# Worked example: elastic constant C33, elastic constant C44, bulk modulus and static permittivity of crystals that contain lithium

The table below lists the elastic constant C33, elastic constant C44, bulk modulus and static permittivity of 6 crystals that contain lithium, all calculated with LDA in VASP 6.6.1.

| crystal | C33 (GPa) | C44 (GPa) | bulk modulus (GPa) | static relative permittivity |
|---|---|---|---|---|
| LiTaO2 (P6_3/mmc) | 271 | 70.60 | 183.59 | 13.74 |
| Li2ZrMoO6 (R-3) | 253 | 92.91 | 145.40 | 131.63 |
| Li2NbBiO6 (R3) | 118 | 21.36 | 79.18 | 19.20 |
| KLi2BN2 (I4/mmm) | 109 | 19.34 | 66.78 | 11.08 |
| BaLiTeF (P4/nmm) | 47 | 33.72 | 43.02 | 10.57 |
| Li3PSe4 (I-42m) | 33 | 15.64 | 32.49 | 7.96 |

Crystals with a higher bulk modulus mostly have a higher static permittivity as well, although this is a tendency rather than a strict rule. The tendency does not hold for LiTaO2 and Li2ZrMoO6. The bulk modulus of LiTaO2 is higher, 183.59 GPa against 145.40 GPa, but its static permittivity, 13.74, is lower than that of Li2ZrMoO6, 131.63. If we take only the 3 crystals that contain oxygen, we find a mean static permittivity of 54.86, compared with 9.87 for all others.